The numbers in this table are calculated, not measured: distance to the site's neighbours, density of states near the Fermi level and substitution energy for 9 point defects in crystals that contain titanium, from PBEsol runs in Quantum ESPRESSO.

| crystal | crystal structure | defect | mean distance to neighbours (Å) | DOS within 0.4 eV of the Fermi level (states/eV per atom) | substitution energy (eV) |
|---|---|---|---|---|---|
| Ti4Cu2O | F-43m | Zn-doped, cell of 28 atoms | 2.487 | 1.014 | −0.281 |
| Zr3Ti2Si3 | P6_3/mcm | Ag-doped, cell of 32 atoms | 2.762 | 0.612 | 2.111 |
| HfTiN2 | P4/mmm | H-doped, +2% biaxial strain in the (001) plane, cell of 32 atoms | 2.234 | 0.412 | 3.120 |
| ZrTi3N4 | Pm-3m | Pb-doped, cell of 32 atoms | 2.212 | 0.396 | 8.829 |
| TiN | rock salt | Ga-doped, cell of 32 atoms | 2.085 | 0.371 | 4.366 |
| Hf2TiN3 | Immm | C-doped, cell of 30 atoms | 2.184 | 0.362 | 1.651 |
| TiTaC2 | R-3m | Zr-doped, cell of 28 atoms | 2.251 | 0.279 | −0.137 |
| Hf2TiC2N | I4mm | Mo-doped, cell of 30 atoms | 2.248 | 0.227 | 2.663 |
| TiB2 | P6/mmm | Sc-doped, cell of 24 atoms | 2.399 | 0.128 | 0.721 |

The density of states near the Fermi level runs from 0.128 states/eV per atom for Sc-doped TiB2 up to 1.014 states/eV per atom for Zn-doped Ti4Cu2O. There is no obvious pattern linking density of states near the Fermi level to distance to the site's neighbours among these crystals.

The defect energies listed are for neutral defects, with the pure elements as the source and sink of atoms.